Calculated band gaps of crystals that contain aluminium

Below are the band gaps of 14 crystals that contain aluminium. These were computed, not measured. We used GLLB-SC as run in GPAW. We did not relax the structures here. That had been done earlier with PBE. We did not calculate the mean atomic mass. We read it off the chemical formula.

```
crystal           band gap (eV)  mean atomic mass (u)
AlHO2 (Pmn2_1)            9.163                  15.0
Al7GaN8 (Pm)              5.711                  23.2
Al2GaP3 (Cm)              2.761                  36.1
InAlSb2 (R3m)             0.729                  96.3
Al2GaN3 (Cmc2_1)          5.079                  27.6
AlGaCdS4 (P2)             4.120                  48.2
AlAuAsI (R3m)             1.718                 106.4
AlInO3 (Imma)             3.630                  38.0
YAlN2 (I4_1/amd)          2.966                  36.0
Al2GaP3 (Cmc2_1)          2.768                  36.1
AlIn3As2P2 (Pm)           1.161                  72.9
Al2S3 (R-3c)              4.298                  30.0
Al2GaAsP2 (P3m1)          2.191                  43.4
Al2CdGeO6 (R3)            4.660                  33.5
```

We saw a tendency in the table. Where the band gap was larger, the mean atomic mass was mostly lower. An exception appeared with AlGaCdS4. Its band gap of 4.120 eV exceeded the 2.761 eV of Al2GaP3 (Cm). Its mean atomic mass of 48.2 u was nonetheless higher than that of Al2GaP3 (Cm), which was 36.1 u.

Of all the crystals, AlHO2 reached the largest band gap: 9.163 eV. InAlSb2 had the smallest band gap: 0.729 eV. The mean band gap was 5.818 eV for the 3 crystals that contain oxygen. It was 3.046 eV for all other crystals.